In the table, calculated values of the formation energy and effective hole mass are given for 11 crystals that contain tin. The calculations were performed with GPAW 26.7.0 at the r2SCAN level.

| crystal | structure | formation energy (eV/atom) | hole mass (mₑ) |
|---|---|---|---|
| ZrHf3Sn4S16 | P2/m | −1.12 | 0.738 |
| Si3Ge5Sn2 | Imm2 | 0.05 | 0.097 |
| ZrTiSn2O6 | P4mm | −2.52 | 0.516 |
| ZrSnSe4 | I-4 | −0.79 | 0.866 |
| Si3SnO8 | P3m1 | −2.46 | 2.180 |
| Si22SnC | Amm2 | 0.08 | 0.243 |
| TiSn3Se4S4 | Cm | −0.66 | 0.790 |
| ZrSi4Sn3S2O14 | Pm | −2.18 | 1.275 |
| CdSnO3 | Pnma | −1.64 | 1.925 |
| Ga2SnTe | I-42d | −0.20 | 0.067 |
| CsKSn2P2 | P3m1 | −0.44 | 0.467 |

A tendency is observed for the formation energy to be lower where the effective hole mass is larger. ZrSnSe4 goes against this: its effective hole mass is larger than that of ZrTiSn2O6 (0.866 mₑ against 0.516 mₑ), yet its formation energy is higher (−0.79 eV/atom against −2.52 eV/atom).

Calculations of this kind do not establish that every crystal listed can be made. Some of them exist only on paper.